**The lattice parameter a and estimated Vickers hardness of crystals of space group P3m1 that contain carbon**

The table below lists the lattice parameter a and estimated Vickers hardness of 6 crystals of space group P3m1 that contain carbon, all calculated with MACE-MPA-0 in MACE.

| crystal | a (Å) | estimated Vickers hardness (GPa) |
|---|---|---|
| GeSiC2 | 3.18 | 18.78 |
| Si5GeSnC5 | 3.21 | 11.29 |
| Si3Ge2Sn2C3 | 3.59 | 5.48 |
| Si4GeC | 3.61 | 5.12 |
| GeSn2C | 3.89 | 3.61 |
| Ge5Sn2C | 3.98 | 4.71 |

At 3.98 Å, the lattice parameter a of Ge5Sn2C is largest among these crystals, and at 3.18 Å, that of GeSiC2 is smallest. In these crystals, a higher estimated Vickers hardness generally goes along with a smaller lattice parameter a. A counterexample is provided by Ge5Sn2C, whose estimated Vickers hardness of 4.71 GPa is higher than the 3.61 GPa of GeSn2C, while its lattice parameter a of 3.98 Å is larger than that of GeSn2C, which is 3.89 Å.